This table holds calculated elastic constant C12 and lattice parameter a for 7 crystals of space group P321 that contain nitrogen. The method was MACE-MPA-0, and the program was MACE 0.3.16.

| crystal | C12 (GPa) | a (Å) |
|---|---|---|
| Ta5Nb5N12 | 198.24 | 5.242 |
| Ta5W5N12 | 200.82 | 5.193 |
| TiNbN2 | 238.65 | 5.124 |
| NbMoN2 | 341.00 | 5.113 |
| Ta5V5N12 | 160.81 | 5.107 |
| Ta5Cr5N12 | 141.71 | 5.103 |
| NbVN2 | 251.06 | 5.045 |

Knowing the lattice parameter a of a crystal here says little about its elastic constant C12. Split by whether they contain tantalum, the crystals give mean lattice parameters a of 5.161 Å for the 4 that do and 5.094 Å for the others.